### Table of density of states near the Fermi level and Fermi velocity for crystals of three elements

This table lists the density of states near the Fermi level and Fermi velocity of 7 crystals of three elements, as calculated with LDA in Quantum ESPRESSO 7.5. All calculations start from structures relaxed with r2SCAN. Mean atomic masses in the table follow from the formulas and are not results of the calculations.

| crystal | DOS within 0.2 eV of the Fermi level (states/eV per atom) | mean atomic mass (u) | mean Fermi velocity (×10⁵ m/s) |
|---|---|---|---|
| Li2InCd (F-43m) | 0.259 | 60.28 | 10.865 |
| MgIr2Si (Heusler) | 0.420 | 109.21 | 3.156 |
| YTlAu2 (Heusler) | 0.452 | 171.81 | 8.416 |
| Li2CdSn (P-6m2) | 0.475 | 61.25 | 8.529 |
| TiVN2 (R-3m) | 0.550 | 31.71 | 4.672 |
| LiRh2As (Heusler) | 0.582 | 71.92 | 2.708 |
| TiAlCo2 (P4/mmm) | 0.722 | 48.18 | 2.787 |

As a rule, a higher Fermi velocity goes with a lower density of states near the Fermi level in this table, though not in every case. Not every pair follows this. For Li2CdSn, the Fermi velocity is higher than for MgIr2Si (8.529 ×10⁵ m/s against 3.156 ×10⁵ m/s), but the density of states near the Fermi level is higher (0.475 states/eV per atom against 0.420 states/eV per atom). Of all entries, Li2InCd has the highest Fermi velocity, at 10.865 ×10⁵ m/s, and LiRh2As the lowest, at 2.708 ×10⁵ m/s.